The table below lists the density, mean nearest-neighbour distance and band gap of 17 crystals that contain lead, calculated with r2SCAN+rVV10 in the unnamed code. The column with the mean atomic mass is derived from the formula, not from the calculated results.

<table>
<tr><th>crystal</th><th>structure</th><th>density (g/cm³)</th><th>mean atomic mass (u)</th><th>mean nearest-neighbour distance (Å)</th><th>band gap (eV)</th></tr>
<tr><td>BaTi2PbO6</td><td>I4mm</td><td>7.011</td><td>54</td><td>2.039</td><td>2.3</td></tr>
<tr><td>Si3Ge2PbC2</td><td>P3m1</td><td>5.823</td><td>58</td><td>2.146</td><td>0.0</td></tr>
<tr><td>CaPbO3</td><td>R-3</td><td>6.859</td><td>59</td><td>2.176</td><td>2.0</td></tr>
<tr><td>MoPbO4</td><td>I4_1/a</td><td>6.918</td><td>61</td><td>1.912</td><td>2.9</td></tr>
<tr><td>ZrTiPb2O6</td><td>I4/m</td><td>8.280</td><td>65</td><td>2.113</td><td>2.4</td></tr>
<tr><td>TiSnPb2O6</td><td>Fm-3m</td><td>8.823</td><td>68</td><td>2.136</td><td>3.1</td></tr>
<tr><td>NbPbO3</td><td>cubic perovskite</td><td>8.718</td><td>70</td><td>2.191</td><td>0.0</td></tr>
<tr><td>GaPb2SbO6</td><td>P4/mmm</td><td>9.398</td><td>70</td><td>2.100</td><td>1.4</td></tr>
<tr><td>BaAl2Pb3Bi2O12</td><td>I4mm</td><td>9.013</td><td>71</td><td>2.114</td><td>0.0</td></tr>
<tr><td>HfPbO4</td><td>I4_1md</td><td>9.437</td><td>75</td><td>2.094</td><td>1.3</td></tr>
<tr><td>ZnPbS2</td><td>P-6m2</td><td>5.048</td><td>84</td><td>2.453</td><td>0.7</td></tr>
<tr><td>Ge2SnPbSe4</td><td>Pm</td><td>6.277</td><td>98</td><td>2.634</td><td>1.0</td></tr>
<tr><td>AgPbSeBr</td><td>P4/nmm</td><td>5.248</td><td>118</td><td>2.722</td><td>0.0</td></tr>
<tr><td>CaPbI4</td><td>P2/m</td><td>5.046</td><td>126</td><td>3.153</td><td>3.2</td></tr>
<tr><td>HgPbI4</td><td>R-3m</td><td>6.483</td><td>153</td><td>3.131</td><td>1.4</td></tr>
<tr><td>LaInPb</td><td>I4_1md</td><td>8.141</td><td>154</td><td>3.045</td><td>0.0</td></tr>
<tr><td>GeSn2Pb5</td><td>P3m1</td><td>7.561</td><td>168</td><td>2.844</td><td>0.0</td></tr>
</table>

Of all entries, CaPbI4 has the largest mean nearest-neighbour distance, at 3.153 Å, while MoPbO4 has the smallest mean nearest-neighbour distance, at 1.912 Å. Where a crystal has a larger mean nearest-neighbour distance than another, its mean atomic mass is in most cases higher as well. A counterexample is given by CaPbO3 and HfPbO4. Although CaPbO3 has the larger mean nearest-neighbour distance (2.176 Å against 2.094 Å), a lower mean atomic mass is obtained for it (59 u against 75 u).